**Calculated minimum direct gaps for crystals of three elements**

The minimum direct gaps given below for 16 crystals of three elements come from calculations with WC in FLEUR. Before the calculations, the structures were relaxed with a different method, PBEsol. The mean atomic mass listed in the table is taken from the formula rather than from the calculations.

```
crystal          structure  minimum direct gap (eV)  mean atomic mass (u)
YOF                   R-3m                      5.0                    41
BaZrO3    cubic perovskite                      3.4                    55
Ba2SnO4             I4/mmm                      3.1                    65
MgZnO2                Pmmn                      2.9                    30
Cs2TeCl6             Fm-3m                      2.8                    67
KPbCl3    cubic perovskite                      1.8                    71
Ca2HN                P-3m1                      1.8                    24
AlAgS2                 R3m                      1.7                    50
AlInS3                 R3c                      1.7                    48
MgZnTe2              P-4m2                      1.5                    86
Ge3SnO8               Immm                      1.2                    39
K3IO                 Pm-3m                      1.1                    52
NaLiS2                P3m1                      1.1                    24
ZrGeO4               P-4m2                      1.1                    38
ScAlN2            I4_1/amd                      1.0                    25
SrCd2P2              P-3m1                      0.7                    75
```

The minimum direct gap is largest for YOF (5.0 eV) and smallest for SrCd2P2 (0.7 eV). No consistent trend links the minimum direct gap to the mean atomic mass in these data.